### Calculated substitution energy and maximum gap near the Fermi level of point defects in crystals that contain zinc

Listed here are 7 point defects in crystals that contain zinc with their substitution energy and maximum gap near the Fermi level. The values were calculated with PBEsol, using CP2K.

| crystal | crystal structure | defect | substitution energy (eV) | max. gap near the Fermi level (eV) |
|---|---|---|---|---|
| Mg3ZnO4 | R-3m | F-doped, cell of 32 atoms | 1.261 | 2.56 |
| ZnCdSeS | R3m | Al-doped, cell of 32 atoms | 0.379 | 0.27 |
| Ba3ZnN2O | P4/mmm | P-doped, cell of 28 atoms | -0.177 | 0.73 |
| MgZn2Te3 | P3m1 | Se-doped, cell of 24 atoms | -0.319 | 1.08 |
| ZnSnP2 | I-42d | Lu-doped, cell of 40 atoms | -0.697 | 0.86 |
| Cu2ZnSnS4 | I-4 | Ga-doped, cell of 32 atoms | -0.855 | 0.26 |
| ZnGa2O4 | spinel | Al-doped, cell of 28 atoms | -1.566 | 2.21 |

Across the table, the maximum gap near the Fermi level does not follow the substitution energy in any evident way. The substitution energy ranges from -1.566 eV for Al-doped ZnGa2O4 to 1.261 eV for F-doped Mg3ZnO4.